### Calculated lattice parameter c and density of crystals of space group P4mm

The following table gives the lattice parameter c and density of 6 crystals of space group P4mm, as calculated in the unnamed code with HSE06. Do not count the mean atomic mass among the results. You can work it out from the formula.

| crystal | c (Å) | density (g/cm³) | mean atomic mass (u) |
|---|---|---|---|
| PbTiO3 | 4.682 | 7.4 | 60.61 |
| BaTiO3 | 4.132 | 6.0 | 46.64 |
| TiPbSe3 | 5.995 | 5.7 | 98.40 |
| BaTiSe3 | 5.155 | 5.4 | 84.42 |
| TiPbS3 | 5.708 | 4.7 | 70.25 |
| BaTiS3 | 4.904 | 4.2 | 56.28 |

There is a trend here. As the lattice parameter c goes up, the mean atomic mass tends to go up too. Expect some exceptions. Not every pair follows the trend. For TiPbS3 the lattice parameter c is 5.708 Å and the mean atomic mass is 70.25 u. For BaTiSe3 they are 5.155 Å and 84.42 u. So TiPbS3 has the larger lattice parameter c, but its mean atomic mass is lower. Here is a simple series: BaTiO3 4.132 Å, BaTiS3 4.904 Å, BaTiSe3 5.155 Å. Going down the group, the lattice parameter c increases every time.